Films with (110) faces: electron affinity and minimum direct gap

Calculations with r2SCAN in GPAW 26.7.0 give the electron affinity and minimum direct gap of the 12 films with (110) faces listed in the table below. A word on the structures: they were relaxed with PBEsol before the calculations reported here.

\begin{tabular}{lrrrr}
\hline
crystal & crystal structure & film & electron affinity (eV) & minimum direct gap (eV) \\
\hline
TlCuSe2(110) & I-42d & 6.2 Å & 4.721 & 0.36 \\
GaBi(110) & – & 9 Å, Bi at the surface & 3.919 & 0.42 \\
InAs(110) & zinc blende & 10.7 Å & 4.113 & 0.99 \\
ZnCdTe2(110) & I-42d & 11.1 Å & 3.414 & 2.02 \\
Cs2PdF6(110) & Fm-3m & 12.6 Å & 5.012 & 2.56 \\
BiVO4(110) & I4\_1/amd & 10.3 Å & 5.137 & 2.83 \\
K2AgF3(110) & – & 11 Å, Ag at the surface & 4.022 & 2.94 \\
CsI(110) & CsCl type & 9.6 Å & 1.031 & 4.09 \\
RbBr(110) & rock salt & 19.4 Å & 1.238 & 4.51 \\
Cs2HfCl6(110) & Fm-3m & 10.9 Å & 2.956 & 4.54 \\
CsCl(110) & CsCl type & 23.0 Å & 0.422 & 5.29 \\
LiCl(110) & – & 7 Å, Li at the surface & 1.181 & 5.94 \\
\hline
\end{tabular}

The largest electron affinity in the table belongs to BiVO4(110) (5.137 eV), the smallest to CsCl(110) (0.422 eV). As a broad tendency, the crystals with the larger minimum direct gap are those with the smaller electron affinity, but the tendency admits exceptions. BiVO4(110) is an exception: its minimum direct gap is larger than that of GaBi(110) (2.83 eV against 0.42 eV), yet its electron affinity is larger, 5.137 eV against 3.919 eV. If we separate the 3 crystals that contain chlorine from the rest, the mean electron affinity is 1.520 eV in the first group and 3.623 eV in the second.